# Table of density of states near the Fermi level and Fermi velocity for crystals that contain caesium

The following 9 crystals that contain caesium are shown with density of states near the Fermi level and Fermi velocity. The calculations used r2SCAN and were run in VASP.

| crystal | DOS within 0.2 eV of the Fermi level (states/eV per atom) | mean Fermi velocity (×10⁵ m/s) |
|---|---|---|
| CsSb (P6_3/mmc) | 4.577 | 0.866 |
| Cs3Sr (Cu3Au type) | 1.211 | 3.427 |
| CsSN (Amm2) | 0.929 | 2.981 |
| CsS2 (I4/mmm) | 1.474 | 1.908 |
| CsSeN (Amm2) | 0.890 | 3.173 |
| CsK (CsCl type) | 0.941 | 4.811 |
| CsNO (Amm2) | 1.415 | 1.739 |
| CsN2 (I4/mmm) | 0.652 | 3.699 |
| CsSb (zinc blende) | 5.350 | 0.625 |

The density of states near the Fermi level ranges from 0.652 states/eV per atom for CsN2 to 5.350 states/eV per atom for CsSb (zinc blende). Most pairs of crystals follow one pattern. The one with the higher density of states near the Fermi level has the lower Fermi velocity. Compare Cs3Sr and CsSN. The density of states near the Fermi level is higher for Cs3Sr (1.211 states/eV per atom) than for CsSN (0.929 states/eV per atom). The Fermi velocity is higher for Cs3Sr (3.427 ×10⁵ m/s) than for CsSN (2.981 ×10⁵ m/s). CsK against CsSeN is a further exception. For CsK the density of states near the Fermi level is 0.941 states/eV per atom, for CsSeN it is 0.890 states/eV per atom, so CsK has the higher density of states near the Fermi level. The Fermi velocity of CsK is 4.811 ×10⁵ m/s, which is higher than 3.173 ×10⁵ m/s. The density of states near the Fermi level of CsSN (0.929 states/eV per atom) is close to that of CsK (0.941 states/eV per atom). The Fermi velocity, though, is 2.981 ×10⁵ m/s for CsSN and 4.811 ×10⁵ m/s for CsK. Averaged over the 4 crystals that contain nitrogen, the density of states near the Fermi level is 0.972 states/eV per atom. For the others it is 2.711 states/eV per atom.